## Table of titanium vacancies with defect formation energy and density of states near the Fermi level

The table lists defect formation energy and density of states near the Fermi level for 18 titanium vacancies. I calculated all values with PBEsol in the unnamed code.

| crystal | crystal structure | defect | defect formation energy (eV) | DOS within 0.4 eV of the Fermi level (states/eV per atom) |
|---|---|---|---|---|
| ThTiB4 | Cmmm | Ti vacancy, cell of 23 atoms | 4.341 | 0.4 |
| Ti2VCN2 | P3m1 | Ti vacancy (next to 6 N), cell of 23 atoms | 3.940 | 0.3 |
| Ti4Al2WC3 | R3m | Ti vacancy (site 3 of 4), cell of 39 atoms | 5.840 | 0.5 |
| Ti5Ge3N | P6_3/mcm | Ti vacancy (8-fold site), cell of 35 atoms | 2.408 | 0.6 |
| HfTi2CN2 | Imm2 | Ti vacancy (site 2 of 2), cell of 29 atoms | 4.778 | 0.3 |
| Zr2Ti3N5 | R-3m | Ti vacancy (site 1 of 2), cell of 39 atoms | 4.090 | 0.3 |
| Ti3CN2 | Immm | Ti vacancy (site 1 of 2), cell of 29 atoms | 5.198 | 0.3 |
| TiGe2 | Fddd | Ti vacancy, cell of 35 atoms | 1.722 | 0.4 |
| HfTi | Cm | Ti vacancy (site 1 of 3), cell of 35 atoms | 1.873 | 1.2 |
| Ti5Ge3 | P6_3/mcm | Ti vacancy (8-fold site), cell of 31 atoms | 1.309 | 0.8 |
| TiPdGe | P-62m | Ti vacancy, cell of 26 atoms | 2.517 | 0.6 |
| ZrTiH2 | Pmmm | Ti vacancy, cell of 31 atoms | 2.760 | 0.6 |
| HfTi3CN3 | R3m | Ti vacancy (site 1 of 3), +4.5% biaxial strain in the (0001) plane, cell of 31 atoms | 3.651 | 0.3 |
| TiMo | Cmmm | Ti vacancy, cell of 31 atoms | 2.840 | 1.1 |
| ZrTi5N6 | C2/m | Ti vacancy (site 2 of 3), cell of 35 atoms | 4.000 | 0.4 |
| Hf2Ti3C2N3 | R3m | Ti vacancy (site 3 of 3), cell of 39 atoms | 6.374 | 0.3 |
| TiTaSi4 | F222 | Ti vacancy, cell of 47 atoms | 4.001 | 0.3 |
| Ti8Si7Ge | Pmmm | Ti vacancy (site 2 of 4), cell of 31 atoms | 1.678 | 0.6 |

A higher density of states near the Fermi level tends to go with a lower defect formation energy, though not in every case. The Ti vacancy in Ti4Al2WC3 and the Ti vacancy in Ti2VCN2 go against this. The Ti vacancy in Ti4Al2WC3 has the higher density of states near the Fermi level (0.5 states/eV per atom against 0.3 states/eV per atom), yet its defect formation energy is higher: 5.840 eV against 3.940 eV. 5 crystals contain germanium. Their defect formation energy averages 1.927 eV, against 4.130 eV for the remaining ones.

All defects here are neutral. Their energies refer to exchange of atoms with the pure elements.